This table gathers calculated effective hole mass, Debye temperature and band gap for 12 crystals of space group C2 that contain sulfur. The calculations were done in the unnamed code with PBEsol.

| crystal | hole mass (mₑ) | elastic Debye temperature (K) | band gap (eV) |
|---|---|---|---|
| Al2Ag2SeS3 | 0.6 | 259.57 | 1.62 |
| Ge3SnS8 | 0.6 | 212.76 | 2.04 |
| Ga2Cu2TeS3 | 0.3 | 317.21 | 0.56 |
| GeSn3S8 | 0.6 | 168.62 | 1.86 |
| ZnCu2SiSe2S2 | 0.4 | 329.25 | 0.81 |
| ZnAg2SiSe2S2 | 1.0 | 238.72 | 0.75 |
| Al2Cu2SeS3 | 0.5 | 370.99 | 1.49 |
| GaPSe2S2 | 0.6 | 231.08 | 1.52 |
| ZnAu2SiSe2S2 | 0.6 | 200.25 | 0.62 |
| Ga4Cu2P2SeS3 | 0.2 | 365.23 | 0.35 |
| Al2Au2SeS3 | 0.6 | 212.36 | 1.59 |
| Ga2Cu2Se3S | 0.1 | 298.32 | 0.30 |

Al2Cu2SeS3 has the highest Debye temperature here, 370.99 K, while GeSn3S8 has the lowest Debye temperature, 168.62 K. The effective hole mass and the Debye temperature mostly move in opposite directions here.

Al2Cu2SeS3 and Ga2Cu2Se3S go against this. Although Al2Cu2SeS3 has the larger effective hole mass of the two, 0.5 mₑ against 0.1 mₑ, its Debye temperature is higher, 370.99 K against 298.32 K. Taking only the 5 crystals that contain copper, we get a mean Debye temperature of 336.20 K. The other crystals give 217.62 K.